Calculations with LDA in CP2K gave the minimum direct gap, surface energy and ionisation energy listed here for 6 films that contain calcium.

| crystal | crystal structure | film | minimum direct gap (eV) | surface energy (J/m²) | ionisation energy (eV) |
|---|---|---|---|---|---|
| CaSO4(100) | Cmcm | 10.5 Å | 5.76 | 0.424 | 7.7 |
| CaCl2(311) | fluorite | 10.0 Å | 4.86 | 0.510 | 8.2 |
| CaMoO4(001) | I4_1/a | 11.1 Å | 3.26 | 0.727 | 7.7 |
| Ca2IN(11-20) | R-3m | 7.5 Å | 1.40 | 0.736 | 3.6 |
| Ca2ZnN2(100) | I4/mmm | 3.6 Å | 0.60 | 1.103 | 2.0 |
| CaSnO3(10-11) | R-3 | 18.2 Å | 2.31 | 1.561 | 5.2 |

A higher ionisation energy is, as a rule, accompanied by a larger minimum direct gap. CaCl2(311) departs from this pattern relative to CaSO4(100). Its ionisation energy is higher, 8.2 eV against 7.7 eV, while its minimum direct gap is smaller, 4.86 eV against 5.76 eV.